# Calculated change in volume per atom, distance to the site's neighbours and substitution energy of oxygen-doped crystals

Listed below are 11 oxygen-doped crystals and their change in volume per atom, distance to the site's neighbours and substitution energy, each computed in MACE with MACE-MPA-0.

| crystal | crystal structure | defect | change in volume (%) | mean distance to neighbours (Å) | substitution energy (eV) |
|---|---|---|---|---|---|
| Si3Ge3N8 | Imm2 | O-doped, cell of 28 atoms | 1.24 | 2.035 | -1.743 |
| Ca3AsCl3 | Pm-3m | O-doped, cell of 28 atoms | -1.10 | 2.372 | -0.261 |
| ZrTi3N4 | Cmmm | O-doped, cell of 32 atoms | 0.53 | 2.282 | -1.786 |
| ZrHf2TiN4 | C2/m | O-doped, cell of 32 atoms | 0.26 | 2.349 | -1.512 |
| HfTi5N6 | C2/m | O-doped, cell of 24 atoms | 0.58 | 2.253 | -1.643 |
| TaNbN2 | P-6 | O-doped, cell of 36 atoms | 0.21 | 2.204 | -1.159 |
| HfTaNb4N6 | Amm2 | O-doped, cell of 24 atoms | 0.21 | 2.286 | -0.746 |
| YScIn2N4 | R-3m | O-doped, cell of 32 atoms | 0.42 | 2.396 | -2.774 |
| ScAl2GaAs4 | I4/mmm | O-doped, cell of 32 atoms | -0.39 | 2.445 | -3.604 |
| Al2In2PN3 | Cm | O-doped, cell of 32 atoms | 1.02 | 1.855 | -2.451 |
| InAlN2 | P3m1 | O-doped, cell of 36 atoms | 0.54 | 2.133 | -2.563 |

The distances to the site's neighbours roughly run against the changes in volume per atom, with the smaller distances to the site's neighbours found mostly among the crystals of larger change in volume per atom. Compare O-doped YScIn2N4 and O-doped TaNbN2: the change in volume per atom is larger for O-doped YScIn2N4 (0.42 % against 0.21 %), whereas the distance to the site's neighbours of O-doped YScIn2N4 is larger (2.396 Å against 2.204 Å). This does not follow the tendency.

All defects are taken as neutral. Their energies are given for exchange of atoms with the pure elements.